Calculated effective electron mass and band gap of crystals of space group Pm

For 9 crystals of space group Pm, the following table gives the effective electron mass and band gap as calculated with PBE+D3(BJ) in SIESTA 5.4.2. A relaxation with PBEsol provides the crystal structures used here. The formula fixes the mean atomic mass, so this column does not depend on the calculations.

```
crystal     electron mass (mₑ)  band gap (eV)  mean atomic mass (u)
MgCd2HgTe4                0.08            0.8                   120
Al2GaInSe6                0.21            0.9                    71
Al2GaInS6                 0.38            1.5                    43
SiGeSnN4                  0.30            1.8                    39
SiGe4SnN8                 0.26            1.9                    39
Al2GaInO6                 0.40            2.0                    33
Ge2SiN4                   0.38            3.1                    33
Si2GeSnO8                 0.33            2.1                    31
Si5GeN8                   0.52            4.0                    23
```

Si5GeN8 has the largest band gap in the table, 4.0 eV, and MgCd2HgTe4 has the smallest, 0.8 eV. Crystals with a larger band gap tend to have a lower mean atomic mass, though the relation is not strict. Compared with Si2GeSnO8, Ge2SiN4 has a larger band gap, 3.1 eV against 2.1 eV, but a mean atomic mass that is higher, 33 u against 31 u. Averaged over the 5 crystals that contain germanium, the band gap is 2.6 eV, compared with 1.3 eV for the rest.